### Crystals of space group P4/mmm: elastic constant C33, formation energy, Poisson's ratio and volume per atom

I calculated the elastic constant C33, formation energy, Poisson's ratio and volume per atom of 11 crystals of space group P4/mmm with SevenNet-l3i5 in SevenNet 0.13.0, and the table below lists the results.

```
crystal	C33 (GPa)	formation energy (eV/atom)	Poisson's ratio	volume per atom (Å³)
Ti3NbN4	551	-1.551	0.3243	9.981
V3Mo	284	-0.056	0.3932	14.118
Ti2AlRu	168	-0.580	0.4223	15.245
Co2NiRuSi8	181	-0.440	0.4294	13.464
KLaRu2O6	251	-1.681	0.3434	12.660
Sr2Ti2O5	127	-2.906	0.2657	13.428
HfMoCN	583	-0.642	0.3304	11.381
NaYSn2O6	298	-1.983	0.2869	13.228
NbTeF2	253	-1.711	0.3196	23.342
Ba2NbSnO6	243	-2.456	0.2536	14.685
TaNbN2	541	-0.887	0.4526	10.899
```

V3Mo has the highest formation energy in the table (-0.056 eV/atom), and Sr2Ti2O5 has the lowest formation energy (-2.906 eV/atom). I see a tendency for the formation energy to be higher where the Poisson's ratio is higher. I note TaNbN2 as an exception. Against V3Mo, it has the higher Poisson's ratio (0.4526 against 0.3932), while its formation energy is lower (-0.887 eV/atom against -0.056 eV/atom). The 4 crystals that contain oxygen have a mean formation energy of -2.256 eV/atom, the others one of -0.838 eV/atom.